For 21 crystals with the zinc-blende structure we calculated the formation energy and lattice parameter a with PET-OMAD-S, using UPET 0.3.1, and the results are collected in the following table. Unlike the other columns, the mean atomic mass is not calculated here but taken from the formula.

| crystal | formation energy (eV/atom) | a (Å) | mean atomic mass (u) |
|---|---|---|---|
| BAs | -0.023 | 4.778 | 42.9 |
| InN | -0.007 | 4.991 | 64.4 |
| BeSe | -0.812 | 5.131 | 44.0 |
| BSb | 0.361 | 5.223 | 66.3 |
| CuCl | -0.406 | 5.287 | 49.5 |
| PtSi | -0.323 | 5.368 | 111.6 |
| LiCl | -1.854 | 5.436 | 21.2 |
| NbP | -0.019 | 5.528 | 61.9 |
| GaSi | 0.322 | 5.576 | 48.9 |
| CdS | -0.633 | 5.828 | 72.2 |
| LuS | -1.525 | 5.871 | 103.5 |
| InP | -0.204 | 5.880 | 72.9 |
| CdSe | -0.565 | 6.084 | 95.7 |
| InAs | -0.197 | 6.092 | 94.9 |
| GeSn | 0.033 | 6.110 | 95.7 |
| HgSe | -0.201 | 6.133 | 139.8 |
| AlSb | -0.118 | 6.155 | 74.4 |
| GePb | 0.269 | 6.323 | 139.9 |
| ScTe | -0.740 | 6.423 | 86.3 |
| InSb | -0.076 | 6.517 | 118.3 |
| HgTe | -0.134 | 6.521 | 164.1 |

Crystals with a higher mean atomic mass mostly have a larger lattice parameter a as well. The tendency does not hold everywhere. Compare PtSi and InP: the mean atomic mass is 111.6 u for PtSi and 72.9 u for InP, while the lattice parameter a is 5.368 Å for PtSi and 5.880 Å for InP, so the lattice parameter a of PtSi is smaller. Of the crystals in the table, HgTe has the largest lattice parameter a, at 6.521 Å, and BAs has the smallest lattice parameter a, at 4.778 Å. Replacing one element by heavier members of its group, InN 4.991 Å, InP 5.880 Å, InAs 6.092 Å, InSb 6.517 Å, raises the lattice parameter a each time.